# Films with (110) faces: mean nearest-neighbour distance and maximum atomic spin moment

Below are 6 films with (110) faces. For each, mean nearest-neighbour distance and maximum atomic spin moment were computed with LDA in SIESTA.

```
crystal         crystal structure                     film  mean nearest-neighbour distance (Å)  max. spin moment of an atom (μB)
MnPtSb(110)          half-Heusler                    8.8 Å                                2.572                               3.9
Fe2PdPt(110)                 Pmmm                    4.3 Å                                2.474                               2.9
FeNi(110)                  P4/mmm                    3.5 Å                                2.356                               2.8
Fe2RuOs(110)                    –   8 Å, Os at the surface                                2.497                               2.6
CoNi(110)                  P4/mmm                    3.4 Å                                2.300                               1.7
Ga6Co4Cu5(110)                  –  10 Å, Co at the surface                                2.316                               1.4
```

At the top for mean nearest-neighbour distance stands MnPtSb(110), with 2.572 Å. At the bottom stands CoNi(110), with 2.300 Å. Mean nearest-neighbour distance and maximum atomic spin moment go together, as a rule. A larger mean nearest-neighbour distance mostly comes with a larger maximum atomic spin moment. One exception is Fe2RuOs(110). Its mean nearest-neighbour distance is larger than that of Fe2PdPt(110), 2.497 Å against 2.474 Å. Yet its maximum atomic spin moment is smaller, 2.6 μB against 2.9 μB.